## Table of gap between filled and empty levels and change in volume per atom for point defects in crystals that contain oxygen

This page collects calculated gap between filled and empty levels and change in volume per atom for 6 point defects in crystals that contain oxygen. The calculations were carried out in the unnamed plane-wave code at the PBEsol level.

```
crystal      crystal structure                      defect  gap between filled and empty levels (eV)  change in volume (%)
PbO2                      Pa-3                      25% Ge                                     0.028                -8.967
BaWO4                   I4_1/a                    12.5% Se                                     3.051                15.441
MoO3                    P2_1/c  La-doped, cell of 32 atoms                                     0.299                 8.996
BaSc2Se4O12                P-1  Ga-doped, cell of 38 atoms                                     0.000                 1.018
KNbO3                     Amm2                     16.7% S                                     0.782                13.247
Mg2GeO4                 spinel  Sn-doped, cell of 56 atoms                                     3.000                 1.513
```

Crystals with a larger gap between filled and empty levels tend to have a larger change in volume per atom as well. PbO2 with 25% Ge and Ga-doped BaSc2Se4O12 go against this. Although the gap between filled and empty levels of PbO2 with 25% Ge (0.028 eV) is larger than that of Ga-doped BaSc2Se4O12 (0.000 eV), a smaller change in volume per atom is obtained for PbO2 with 25% Ge: -8.967 % against 1.018 %. The largest gap between filled and empty levels in the table is found for BaWO4 with 12.5% Se (3.051 eV), the smallest for Ga-doped BaSc2Se4O12 (0.000 eV).